# Surface energy and work function across films that contain aluminium

For 9 films that contain aluminium, LDA calculations in CP2K yield the surface energy and work function shown in the table.

```
crystal        crystal structure    film  surface energy (J/m²)  work function (eV)
ZrAlMoN3(110)               I4mm   6.5 Å                  1.632                3.43
Al2CS(11-20)                 R3m   5.1 Å                  1.082                3.66
Al3Ni(010)                  C2/m   8.3 Å                  1.332                4.34
Al2Ni(100)                  C2/m  12.8 Å                  1.335                4.47
ZrAlC2(110)               P4/mmm   6.8 Å                  1.411                4.55
Al2CuAg(110)                P4mm   4.0 Å                  1.296                4.58
Al4Cu(110)                I4/mmm   6.0 Å                  1.242                4.60
AlSb(110)                   Cmcm  16.7 Å                  0.514                4.83
GaAlP2(001)                 Pmmn  21.6 Å                  0.768                5.11
```

GaAlP2(001) tops the table in work function with 5.11 eV. ZrAlMoN3(110) sits at the bottom with 3.43 eV. The surface energy and the work function mostly move in opposite directions across the table. One exception is ZrAlC2(110) compared with Al2CS(11-20). Its surface energy is higher (1.411 J/m² against 1.082 J/m²), while its work function is larger (4.55 eV against 3.66 eV).